We calculated the densities of states near the Fermi level of 11 crystals that contain carbon with PBE, using SIESTA, and the results are listed below. The crystal structures had been relaxed with PBEsol before these calculations. The mean atomic mass does not come out of the calculations but follows from the chemical formula.

```
crystal,structure,mean atomic mass (u),DOS within 0.2 eV of the Fermi level (states/eV per atom)
HfW3C2N2,Pmm2,97.8,0.44
Zr4CN3,C2/m,52.4,0.29
Nb2CN,Pmmn,53.0,0.41
Hf4CN3,Cmmm,96.0,0.24
Nb3Al2WC2,P3m1,67.6,0.37
HfTiSiC,Pmn2_1,66.6,0.34
TaVWC2,R3m,88.0,0.60
Zr2HfWC4,Cm,74.1,0.29
TaNb2CN2,Immm,67.8,0.42
Zr2Ta3C5,C2/m,78.5,0.29
TiCr2MoC2,P4mm,45.3,0.63
```

The highest density of states near the Fermi level in the table belongs to TiCr2MoC2 (0.63 states/eV per atom). The lowest density of states near the Fermi level belongs to Hf4CN3 (0.24 states/eV per atom). We do not see any clear link between mean atomic mass and density of states near the Fermi level for these crystals. Compare HfW3C2N2 and Hf4CN3. Their mean atomic mass is close (97.8 u versus 96.0 u), while their density of states near the Fermi level is not (0.44 states/eV per atom versus 0.24 states/eV per atom). Crystals that contain zirconium (3 of them) have a mean density of states near the Fermi level of 0.29 states/eV per atom, whereas the other crystals average 0.43 states/eV per atom.